# A table of crystals of space group Amm2: maximum atomic spin moment, density of states near the Fermi level and degree of spin polarisation near the Fermi level

The table below lists the maximum atomic spin moment, density of states near the Fermi level and degree of spin polarisation near the Fermi level of 8 crystals of space group Amm2, all calculated with r2SCAN in VASP 6.6.1. Each structure had first been relaxed with PBE, a separate method from that used for the calculations themselves.

| crystal | max. spin moment of an atom (μB) | DOS within 0.2 eV of the Fermi level (states/eV per atom) | degree of spin polarisation (%) |
|---|---|---|---|
| CoNi3Pd2 | 2.171 | 1.0 | 69 |
| Ba2NbFeO6 | 3.986 | 0.1 | 63 |
| Co2Pt4Ge3 | 1.387 | 0.3 | 51 |
| TiCrMo2B4 | 2.001 | 0.4 | 46 |
| FePdB2 | 2.026 | 0.4 | 38 |
| FeCoB2 | 1.521 | 0.5 | 30 |
| WMoO5 | 0.811 | 0.2 | 24 |
| CoCuC2 | 1.698 | 0.5 | 24 |

The maximum atomic spin moment and the degree of spin polarisation near the Fermi level move together for most of these crystals, a larger maximum atomic spin moment generally coming with a higher degree of spin polarisation near the Fermi level. The comparison of FePdB2 with Co2Pt4Ge3 goes against the trend. With 2.026 μB to 1.387 μB, FePdB2 has the larger maximum atomic spin moment, but with 38 % to 51 %, its degree of spin polarisation near the Fermi level is the lower of the two. The 3 crystals that contain iron have a mean maximum atomic spin moment of 2.511 μB, against 1.614 μB for the rest. For maximum atomic spin moment, Ba2NbFeO6 sits at the upper end of the table with 3.986 μB and WMoO5 at the lower end with 0.811 μB.